The table below lists 8 films with (111) faces with their density of states near the Fermi level and work function, all calculated with PBE in SIESTA. All geometries come from an earlier relaxation with PBEsol.

| crystal | crystal structure | film | DOS within 0.2 eV of the Fermi level (states/eV per atom) | work function (eV) |
|---|---|---|---|---|
| Pd(111) | – | 13 Å, Pd at the surface | 2.17 | 5.206 |
| TaCo3(111) | Cu3Au type | 6.2 Å | 1.75 | 4.704 |
| Pd2Ru(111) | – | 13 Å, Ru at the surface | 1.64 | 5.100 |
| NiMo3(111) | Cu3Au type | 8.8 Å | 1.25 | 4.371 |
| ScIr3(111) | Cu3Au type | 4.5 Å | 1.05 | 4.053 |
| W(111) | bcc | 10.9 Å | 0.48 | 3.649 |
| HfAl3(111) | Cu3Au type | 16.4 Å | 0.39 | 4.147 |
| NiSi2(111) | fluorite | 15.6 Å | 0.32 | 4.487 |

The extremes of the work function are Pd(111) at 5.206 eV and W(111) at 3.649 eV. There is a tendency for the density of states near the Fermi level to be higher where the work function is larger. NiSi2(111) has a larger work function than ScIr3(111) (4.487 eV vs. 4.053 eV), yet the density of states near the Fermi level of NiSi2(111) is lower: 0.32 states/eV per atom vs. 1.05 states/eV per atom.